# Comparison of band gaps across crystals that contain silicon

The table lists the band gaps of 7 crystals that contain silicon, calculated with MS2 in GPAW 26.7.0. The crystal structures were relaxed beforehand with r2SCAN. The column of mean atomic mass derives from composition alone.

| crystal | band gap (eV) | mean atomic mass (u) |
|---|---|---|
| WSiC2 (Pmc2_1) | 0.00 | 58.99 |
| SiGe (Iba2) | 0.00 | 50.36 |
| Hf2TiSiO8 (Pm) | 2.38 | 46.74 |
| SnSiO4 (Cmmm) | 2.67 | 35.13 |
| Si5SnC6 (P3m1) | 1.08 | 27.60 |
| Sc2AlInSi4O14 (C2) | 4.41 | 25.82 |
| TiSi3O8 (P3m1) | 4.69 | 21.68 |

Crystals that contain oxygen, 4 in number, show a mean band gap of 3.54 eV, while the others show 0.36 eV. The band gap and the mean atomic mass broadly move in opposite directions across the table. An exception is Hf2TiSiO8. With a larger band gap than Si5SnC6 (2.38 eV and 1.08 eV), it has the higher mean atomic mass (46.74 u and 27.60 u).